## Fluorine-doped crystals: calculated substitution energy and distance to the site's neighbours

The substitution energy and distance to the site's neighbours given here for 16 fluorine-doped crystals are results of r2SCAN calculations run in the unnamed code.

| crystal | crystal structure | defect | substitution energy (eV) | mean distance to neighbours (Å) |
|---|---|---|---|---|
| La2O3 | P6/mmm | F-doped, cell of 30 atoms | -0.5 | 2.564 |
| GaN | zinc blende | F-doped, cell of 32 atoms | 0.4 | 2.239 |
| Ti2O | CdI2 type | F-doped, cell of 27 atoms | 2.1 | 2.225 |
| TiN | I4/mmm | F-doped, +0.75% biaxial strain in the (001) plane, cell of 32 atoms | -0.5 | 2.311 |
| CaCu2O3 | Pmmn | F-doped, cell of 48 atoms | -0.8 | 2.000 |
| ThO2 | fluorite | F-doped, cell of 24 atoms | 1.6 | 2.503 |
| Ti2CN | R-3m | F-doped, cell of 28 atoms | -0.9 | 2.301 |
| HfO2 | Pca2_1 | F-doped, cell of 24 atoms | 2.4 | 2.278 |
| Ba2ZrNbO6 | P4/mmm | F-doped, cell of 40 atoms | 0.7 | 2.220 |
| MgZnO2 | R-3m | F-doped, cell of 28 atoms | 1.5 | 2.255 |
| SiO2 | P6_322 | F-doped, cell of 36 atoms | 4.3 | 1.881 |
| CsO2 | I4/mmm | F-doped, −2% biaxial strain in the (001) plane, cell of 24 atoms | -1.1 | 1.492 |
| WO3 | P-42_1m | F-doped, cell of 32 atoms | -0.8 | 1.995 |
| BN | wurtzite | F-doped, cell of 72 atoms | 7.0 | 1.837 |
| Cu2O | Pn-3m | F-doped, cell of 24 atoms | 1.3 | 2.002 |
| LiNbO2 | P6_3/mmc | F-doped, cell of 32 atoms | 1.9 | 2.216 |

The table shows no clear relation between the substitution energy and the distance to the site's neighbours. Among these crystals, the distance to the site's neighbours is largest for F-doped La2O3 (2.564 Å) and smallest for F-doped CsO2 (1.492 Å).

The defects are neutral. For their energies, atoms are taken from or given to the pure elements.